The following 9 crystals that contain antimony are shown with mean nearest-neighbour distance, formation energy and density. The calculations used PET-OMat-S and were run in UPET.

```
crystal,mean nearest-neighbour distance (Å),formation energy (eV/atom),density (g/cm³)
GaB3Sb4 (Amm2),2.347,0.395,5.8
B3Sb2As (I-4m2),2.204,0.303,5.8
In2SbN (R3m),2.375,0.279,6.2
CrNiSb (P-62m),2.597,0.071,7.9
MgGeSb2 (Pna2_1),2.718,-0.057,4.3
VOsSb (half-Heusler),2.635,-0.067,10.7
Na2Al2SiSb (P4mm),2.825,-0.137,2.9
Co3NiSb3As5 (Pm),2.405,-0.196,7.6
BaMg2PbSb (Pmm2),3.093,-0.497,5.5
```

Of these crystals, BaMg2PbSb has the largest mean nearest-neighbour distance, at 3.093 Å. B3Sb2As has the smallest mean nearest-neighbour distance, at 2.204 Å. Crystals with a higher formation energy mostly have a smaller mean nearest-neighbour distance. This does not hold for MgGeSb2 and Co3NiSb3As5. MgGeSb2 has the higher formation energy of the two, −0.057 eV/atom against −0.196 eV/atom. Its mean nearest-neighbour distance of 2.718 Å is larger than the 2.405 Å of Co3NiSb3As5.

Not all of these crystals may be possible to make. The calculations do not show this. Some are known only on paper.